Calculations with UPET 0.3.1 at the PET-OMat-S level yielded the volume per atom, Poisson's ratio, formation energy and shear modulus reported below for 11 crystals that contain hafnium.

| crystal | structure | volume per atom (Å³) | Poisson's ratio | formation energy (eV/atom) | shear modulus (GPa) |
|---|---|---|---|---|---|
| ZrHfV4H8 | I-4 | 8.289 | 0.329 | -0.3315 | 61.6 |
| HfVCN | R3m | 10.550 | 0.253 | -1.0433 | 146.5 |
| HfTiNbN3 | P-3m1 | 10.798 | 0.289 | -1.5110 | 131.8 |
| ZrHfN2 | P2/m | 11.901 | 0.270 | -1.8210 | 132.9 |
| ZrHfCN | P3m1 | 12.386 | 0.240 | -1.2714 | 144.0 |
| HfWSiC | R3m | 14.339 | 0.408 | -0.3034 | 36.7 |
| Hf2Nb4C3 | C2/m | 14.947 | 0.333 | -0.5537 | 65.4 |
| HfTiSi2Ge2 | F222 | 16.213 | 0.218 | -0.4289 | 84.3 |
| ZrHfAlPd | F-43m | 18.664 | 0.486 | -0.2109 | 3.2 |
| HfTiTe2 | P-62m | 22.646 | 0.235 | -0.6375 | 61.6 |
| HfCoCu2Se4 | I-42m | 22.901 | 0.404 | -0.4351 | 13.6 |

Of all entries, HfVCN shows the highest shear modulus, 146.5 GPa, and ZrHfAlPd the lowest, 3.2 GPa. A lower shear modulus is mostly found in crystals whose formation energy is higher.

Not all pairs follow the trend. For HfTiSi2Ge2, the formation energy is higher than for HfTiTe2 (-0.4289 eV/atom against -0.6375 eV/atom), while the shear modulus of HfTiSi2Ge2 (84.3 GPa) is higher than that of HfTiTe2 (61.6 GPa). For the 4 crystals that contain nitrogen, the mean shear modulus amounts to 138.8 GPa, whereas the other crystals have a mean of 46.6 GPa. HfTiSi2Ge2 and HfCoCu2Se4 are almost equal in formation energy, at -0.4289 eV/atom and -0.4351 eV/atom, but their shear moduli of 84.3 GPa and 13.6 GPa are clearly distinct.